Crystals of space group C2/m: transverse speed of sound and bulk modulus

We calculated the transverse speed of sound and bulk modulus of 14 crystals of space group C2/m with MACE-MPA-0, using MACE 0.3.16, and collect the values below.

```
crystal	transverse speed of sound (km/s)	bulk modulus (GPa)
ZrHfN2	3.5	262.94
ZrTi5N6	5.0	249.68
Ti6C5	5.8	224.15
Zr6C5	4.7	210.86
Ti2TaNbO8	3.6	195.87
Sr2HfRuO6	2.8	156.88
Sr2ZrHfO6	3.6	154.28
Cu5Pt	2.2	149.15
Al4CuRh	3.0	133.09
LaTaPb2O6	2.0	104.58
Pb6SeS5	1.8	48.79
Pb2SeS	1.7	46.25
KTl2Bi3S6	1.8	38.87
Ca4CSI2	2.6	37.81
```

The bulk modulus and the transverse speed of sound tend to move together. Where the bulk modulus is higher, the transverse speed of sound is mostly higher too. An exception appears between ZrHfN2 (bulk modulus 262.94 GPa, transverse speed of sound 3.5 km/s) and Zr6C5 (bulk modulus 210.86 GPa, transverse speed of sound 4.7 km/s). The bulk modulus is higher for ZrHfN2, but its transverse speed of sound is lower.

A further exception is Pb6SeS5: its bulk modulus of 48.79 GPa is higher than the 37.81 GPa of Ca4CSI2, yet its transverse speed of sound (1.8 km/s) is lower than that of Ca4CSI2 (2.6 km/s). The 4 crystals that contain sulfur have a mean bulk modulus of 42.93 GPa, the others one of 184.15 GPa. A calculation of this kind does not establish that a crystal can be made. Several of the crystals listed exist only on paper.